**Crystals that contain copper: calculated formation energy and mean nearest-neighbour distance**

The table lists the formation energy and mean nearest-neighbour distance of 17 crystals that contain copper, which we calculate with PET-MAD-S 1.6 in UPET 0.3.1.

```
crystal      structure  formation energy (eV/atom)  mean nearest-neighbour distance (Å)
BaCu          P6_3/mmc                      −0.065                                2.924
In5Cu2Sn          P4mm                       0.078                                2.897
Al5Cu            P-3m1                       0.008                                2.694
CuPt              R-3m                      −0.190                                2.637
CuPd              R-3m                      −0.090                                2.629
CdCu2         P6_3/mmc                       0.001                                2.600
CuPt         CsCl type                      −0.131                                2.599
InCu5              R32                       0.038                                2.594
Cu2Sb           P4/nmm                       0.036                                2.593
Al4CuPt           I422                      −0.466                                2.569
Al2CuPt          P-3m1                      −0.497                                2.549
LiCu3           I4/mmm                      −0.025                                2.529
CdCu2GeSe4       I-42m                      −0.417                                2.442
CuSe2             Pnnm                      −0.137                                2.413
Cu3SbS4           Pmm2                      −0.247                                2.293
ZnCu2SiSe3S         P1                      −0.546                                2.268
LiCuF2        P6_3/mmc                      −2.096                                2.063
```

The formation energy ranges from −2.096 eV/atom for LiCuF2 to 0.078 eV/atom for In5Cu2Sn. Crystals with a higher formation energy mostly have a larger mean nearest-neighbour distance as well. InCu5 and BaCu go against this tendency: InCu5 has the higher formation energy (0.038 eV/atom against −0.065 eV/atom), yet its mean nearest-neighbour distance is smaller, 2.594 Å against 2.924 Å.